Collected below are the mean nearest-neighbour distance, effective electron mass and band gap of 13 crystals of space group Imm2, obtained from PBE calculations carried out with CP2K.

```
crystal        mean nearest-neighbour distance (Å)  electron mass (mₑ)  band gap (eV)
AlB2Sb3                                     2.3655               0.288           0.32
AlGa2P2N                                    2.1864               0.100           0.36
Al4GaIn2As7                                 2.5128               0.050           0.50
Al2SnPbO6                                   1.9834               0.480           0.56
Zn7Te2Se2S3                                 2.4386               0.105           0.80
B3PN2                                       1.6487               0.330           0.82
YScInN3                                     2.3119               0.395           1.17
TiAl2PbO6                                   1.9435               2.397           1.28
AlGaInP3                                    2.4270               0.124           1.34
AlGa3InP5                                   2.4126               0.111           1.36
CaTi2PbO6                                   2.0184               1.096           1.98
Hf2TiSnPb4O12                               2.0909               0.322           2.31
Si3Ge2O10                                   1.6540               0.666           4.32
```

The largest effective electron mass in the table, 2.397 mₑ, belongs to TiAl2PbO6, whereas Al4GaIn2As7 has the smallest, 0.050 mₑ. The table shows a general tendency for the effective electron mass to decrease with increasing mean nearest-neighbour distance, even if individual crystals depart from it. The tendency is not without exceptions. Thus CaTi2PbO6 has a larger mean nearest-neighbour distance than B3PN2 (2.0184 Å against 1.6487 Å), yet its effective electron mass is larger: 1.096 mₑ compared with 0.330 mₑ. Another departure concerns AlGaInP3, whose mean nearest-neighbour distance of 2.4270 Å is larger than the 2.1864 Å of AlGa2P2N. Even so, the effective electron mass of AlGaInP3 (0.124 mₑ) is larger than that of AlGa2P2N (0.100 mₑ). A mean effective electron mass of 1.272 mₑ holds for the 3 crystals that contain titanium, and one of 0.265 mₑ for all other entries.